Table of ionisation energy, band gap and electron affinity for films that contain oxygen

The table holds calculated ionisation energy, band gap and electron affinity. It covers 12 films that contain oxygen. The calculations used r2SCAN+D3(BJ) in VASP. Structures: relaxed first with r2SCAN, a separate method.

```
crystal        crystal structure    film  ionisation energy (eV)  band gap (eV)  electron affinity (eV)
BaO2(110)                 I4/mmm  16.0 Å                     3.3           2.72                    0.62
NaHO(010)                 P2_1/m  11.8 Å                     4.3           3.20                    1.11
Na3BiO4(010)                P2/c  13.4 Å                     5.0           1.45                    3.53
CdO(001)               rock salt   4.7 Å                     5.0           0.40                    4.60
LuInO3(10-11)                R-3   9.2 Å                     5.3           2.18                    3.09
Li2SiO3(110)              Cmc2_1   4.7 Å                     5.9           4.51                    1.38
In2O3(100)                  C2/m   5.8 Å                     6.5           1.24                    5.25
SiGeO4(001)              P-42_1m  11.2 Å                     6.7           1.65                    5.03
Cu2SiO4(101)               I-42m   3.9 Å                     7.0           0.31                    6.67
KClO3(010)                P2_1/m  11.2 Å                     7.0           5.76                    1.27
CaSO4(001)                  Cmcm   3.5 Å                     7.2           5.64                    1.52
GeO2(001)               P4_12_12   7.2 Å                     8.3           2.79                    5.53
```

There is a negative tendency. Where the electron affinity is larger, the band gap is mostly smaller. An exception: CaSO4(001) has a larger electron affinity than BaO2(110) (1.52 eV against 0.62 eV). Its band gap is larger all the same (5.64 eV against 2.72 eV). Of all entries, KClO3(010) has the largest band gap: 5.76 eV. At the other end is Cu2SiO4(101), with 0.31 eV.